## Calculated values for crystals of space group P2/m that contain sulfur: volume per atom, lattice parameter b and formation energy

For 8 crystals of space group P2/m that contain sulfur, the volume per atom, lattice parameter b and formation energy were computed with the unnamed code using LDA. The values are collected in the table below. Only the mean atomic mass is independent of the calculations. It is obtained from the formula of each crystal. Volumes from LDA tend to be slightly smaller than measured ones, which makes the densities slightly too high. Whether every crystal listed here can actually be made is not something such calculations reveal, and some are known only on paper.

```
crystal,volume per atom (Å³),mean atomic mass (u),b (Å),formation energy (eV/atom)
FeRuS4,13.8,47.5,3.430,-0.8372
GeSeS,20.2,61.2,3.457,-0.2392
TaSnS4,20.6,71.3,3.463,-0.8037
NbPtSe2S2,19.9,85.0,3.510,-0.5907
ZrPtSe2S2,20.7,84.7,3.649,-0.9061
ZrSnSe2S2,23.0,72.0,3.668,-0.9156
PtSnSe2S2,20.8,89.3,3.709,-0.4782
In8SeS5,24.3,82.7,3.908,-0.4856
```

A larger volume per atom generally goes along with a larger lattice parameter b in this table. A comparison of GeSeS with NbPtSe2S2 runs the other way. With 20.2 Å³ against 19.9 Å³, the volume per atom of GeSeS is larger, while its lattice parameter b, 3.457 Å against 3.510 Å, is smaller.